Table of band gaps for crystals that contain magnesium

The table below lists band gaps for 8 crystals that contain magnesium, calculated with HSE06@PBE in GPAW. The calculations used structures previously relaxed with r2SCAN. Mean atomic mass is taken from the formula and is not an output of the calculations.

```
crystal    structure  mean atomic mass (u)  band gap (eV)
MgSiSb2O8       Amm2                    35            2.8
MgZn2O3       P6_3mc                    34            3.2
Mg2Zn3O5        Imm2                    32            3.2
MgZn2O3        I-4m2                    34            3.2
CsMgBiH6        P3m1                    41            3.7
MgGe2O5          P-1                    31            4.6
Mg2ZnO3        P-3m1                    27            5.0
MgSiO3           R3c                    20            7.5
```

Band gap is largest for MgSiO3 (7.5 eV) and smallest for MgSiSb2O8 (2.8 eV). Band gap and mean atomic mass tend to move in opposite directions: where band gap is larger, mean atomic mass is usually lower. CsMgBiH6 and MgZn2O3 (P6_3mc) run against this tendency. CsMgBiH6 has the larger band gap, 3.7 eV against 3.2 eV, yet its mean atomic mass is higher: 41 u against 34 u.